Calculated outward shift of the neighbours and density of states near the Fermi level of tungsten vacancies

The outward shift of the neighbours and density of states near the Fermi level of 11 tungsten vacancies were computed at the PBEsol level with GPAW. The table below gives the results.

| crystal | crystal structure | defect | mean outward shift of neighbours (Å) | DOS within 0.4 eV of the Fermi level (states/eV per atom) |
|---|---|---|---|---|
| WSiC2 | P3m1 | W vacancy (site 2 of 2), cell of 31 atoms | 0.098 | 0.3 |
| WS3 | Imma | W vacancy, cell of 31 atoms | 0.089 | 0.5 |
| NbWC2 | P-6m2 | W vacancy, cell of 31 atoms | -0.001 | 0.3 |
| Nb2W3Mo2 | R3m | W vacancy (next to 4 Mo, 4 Nb and 6 W), cell of 27 atoms | -0.023 | 0.6 |
| WSiGe | I4mm | W vacancy, cell of 26 atoms | -0.026 | 0.2 |
| W3Si5Ge | Fmm2 | W vacancy (next to 1 Ge and 9 Si), cell of 26 atoms | -0.029 | 0.2 |
| WSi2 | I4/mmm | W vacancy, −0.5% biaxial strain in the (001) plane, cell of 26 atoms | -0.034 | 0.2 |
| Al5CuW2 | P4/mmm | W vacancy (next to 8 Al and 4 Cu), cell of 31 atoms | -0.039 | 0.2 |
| Ti2WSi6 | C222 | W vacancy, cell of 35 atoms | -0.055 | 0.3 |
| WB | Cmcm | W vacancy, cell of 27 atoms | -0.065 | 0.4 |
| TiWSi4 | F222 | W vacancy, cell of 35 atoms | -0.068 | 0.3 |

Across the entries, the density of states near the Fermi level and the outward shift of the neighbours varied without a clear pattern between them. Of all entries, the W vacancy in WSiC2 gave the largest outward shift of the neighbours (0.098 Å) and the W vacancy in TiWSi4 the smallest (-0.068 Å).